**Calculated elastic constant C11, density and elastic constant C13 of crystals of space group P-3m1 that contain aluminium**

We collect here the elastic constant C11, density and elastic constant C13 of 11 crystals of space group P-3m1 that contain aluminium. Each value was computed with PET-MAD-S 1.6 using UPET 0.3.1.

| crystal | C11 (GPa) | density (g/cm³) | C13 (GPa) |
|---|---|---|---|
| TiAlWC | 282 | 8.274 | 106.15 |
| AlGaAg2O4 | 273 | 6.794 | 67.43 |
| Al6CuPt2 | 169 | 6.743 | 82.02 |
| Ti3Al2Mo3C4 | 281 | 5.944 | 112.10 |
| TiAlMoC | 281 | 5.587 | 90.76 |
| Zr4Al2CN | 258 | 5.469 | 65.72 |
| Al2CdCu | 136 | 5.127 | 40.40 |
| Lu2ScAl9 | 156 | 4.908 | 34.82 |
| NbAl5 | 126 | 3.838 | 72.04 |
| SrAl2GaSi | 99 | 3.419 | 31.72 |
| TiAl5 | 121 | 3.127 | 62.86 |

Where the density is higher, the elastic constant C11 is usually higher as well. A counterexample is found in Al6CuPt2 and TiAlMoC. With 6.743 g/cm³ against 5.587 g/cm³, Al6CuPt2 has the higher density. With 169 GPa against 281 GPa, its elastic constant C11 is still lower than that of TiAlMoC. Of the crystals listed, TiAlWC has the highest density, at 8.274 g/cm³. The lowest density belongs to TiAl5, at 3.127 g/cm³.

Whether every crystal listed here can be synthesised is not settled by such calculations. Some are known only from theory.